Maximum gap near the Fermi level and maximum shift of a host atom for a set of point defects in crystals that contain silicon

The values in the table come from PBE calculations in Quantum ESPRESSO 7.5 and give the maximum gap near the Fermi level and maximum shift of a host atom of 8 point defects in crystals that contain silicon.

| crystal | crystal structure | defect | max. gap near the Fermi level (eV) | max. shift of a host atom (Å) |
|---|---|---|---|---|
| SiC | zinc blende | Li interstitial, cell of 55 atoms | 1.33 | 0.1 |
| SiGe | zinc blende | Ge interstitial, cell of 33 atoms | 0.60 | 0.1 |
| SiPbC2 | R3m | Li interstitial, −1% biaxial strain in the (0001) plane, cell of 29 atoms | 0.47 | 0.1 |
| Si3N4 | P31c | Si interstitial, cell of 29 atoms | 1.88 | 0.3 |
| Si3GeO8 | Cmmm | O vacancy (site 1 of 3), cell of 23 atoms | 2.90 | 0.4 |
| SiGeO4 | Cmmm | O vacancy (next to 1 Ge and 2 Si), cell of 23 atoms | 3.02 | 0.7 |
| Hf2SiGeO8 | I-4 | O interstitial, cell of 25 atoms | 4.42 | 0.9 |
| Si3Ge3N8 | Pm | Si vacancy (site 1 of 3), cell of 27 atoms | 2.09 | 0.9 |

On the whole, the maximum shift of a host atom rises with the maximum gap near the Fermi level, with some exceptions. An exception is the O vacancy in SiGeO4: its maximum gap near the Fermi level of 3.02 eV is larger than that of the Si vacancy in Si3Ge3N8 (2.09 eV), while its maximum shift of a host atom of 0.7 Å is smaller than that of the Si vacancy in Si3Ge3N8 (0.9 Å).